Calculated degree of spin polarisation near the Fermi level, volume per atom and density of crystals that contain nickel

We report the degree of spin polarisation near the Fermi level, volume per atom and density of 10 crystals that contain nickel, calculated at the WC level with Quantum ESPRESSO 7.5.

| crystal | degree of spin polarisation (%) | volume per atom (Å³) | density (g/cm³) |
|---|---|---|---|
| MnNi2Sn (Heusler) | 26 | 13.4 | 9.0 |
| NiPt (R-3m) | 66 | 13.1 | 16.1 |
| NiCu2Ag (P-3m1) | 18 | 12.6 | 9.7 |
| CoNiPtRu (Pmmm) | 5 | 12.5 | 13.8 |
| CoNiPdRu (Pmmm) | 12 | 12.5 | 10.8 |
| Ni2Pt (CdI2 type) | 76 | 12.4 | 14.0 |
| Ni2Pd (CdI2 type) | 78 | 12.1 | 10.2 |
| MnNi (CsCl type) | 66 | 11.9 | 8.0 |
| MnNi3 (Cu3Au type) | 8 | 10.8 | 8.9 |
| CoNi (P4/mmm) | 74 | 10.4 | 9.4 |

Degrees of spin polarisation near the Fermi level range from 5 % for CoNiPtRu to 78 % for Ni2Pd. The tabulated values show no consistent link between degree of spin polarisation near the Fermi level and volume per atom.